The table we put together listed the ionisation energy, electron affinity and band gap of 6 sheets that contain germanium, all calculated with LDA in Quantum ESPRESSO 7.5. Before any of this, the crystal structures had been relaxed with r2SCAN+rVV10.

| crystal | form | ionisation energy (eV) | electron affinity (eV) | band gap (eV) |
|---|---|---|---|---|
| Ge2Sb2S5 | parallel, S over a deeper S | 5.63 | 5.2 | 0.461 |
| Ge2Sb2Se5 | single layer | 5.47 | 5.0 | 0.511 |
| GeBi2Te4 | 2 layers | 5.18 | 4.5 | 0.674 |
| Sc2Ge2Se5 | 2 layers | 6.00 | 5.2 | 0.787 |
| Ge2TeSe | single layer | 4.61 | 3.7 | 0.898 |
| GeS | 2 layers | 5.05 | 3.8 | 1.244 |

We saw ionisation energy follow electron affinity in the main, so that a larger electron affinity usually went with a higher ionisation energy. The highest ionisation energy in the table belonged to Sc2Ge2Se5 (6.00 eV), and the lowest ionisation energy belonged to Ge2TeSe (4.61 eV).